The table below lists the distance to the site's neighbours and change in volume per atom of 12 point defects in crystals that contain oxygen, and every value in it was calculated with SevenNet-0+D3(BJ) in SevenNet.

```
crystal	crystal structure	defect	mean distance to neighbours (Å)	change in volume (%)
AgNO2	Imm2	Hg-doped, cell of 32 atoms	2.4164	2.6
Si2GeO6	C2	25% Al	1.7526	4.1
ZrHfTi2O8	Cmm2	12.5% P	2.5320	12.8
CaMgSi2O6	C2/c	Cu-doped, cell of 40 atoms	2.0995	0.1
Na4SeSO8	F222	Cl-doped, cell of 28 atoms	2.5805	6.5
InCuO2	R-3m	F-doped, cell of 28 atoms	1.8837	1.0
TiGe3O8	C2/m	16.7% Bi	2.1439	6.9
BaZrO3	cubic perovskite	25% Nb	2.0538	-1.8
LaClO	P4/nmm	S-doped, cell of 24 atoms	3.4773	-0.3
Sc2Si2O7	C2/m	Sb-doped, cell of 33 atoms	1.9439	2.6
LiScBi2O7	C2	4.76% N	2.1683	0.2
MgZn2O3	I-4m2	La-doped, cell of 30 atoms	2.2891	5.6
```

Sorting the table by change in volume per atom leaves the values of distance to the site's neighbours in no recognisable order, so the two appear unrelated in this set. Of all the crystals listed, S-doped LaClO has the largest distance to the site's neighbours (3.4773 Å) and Si2GeO6 with 25% Al the smallest (1.7526 Å).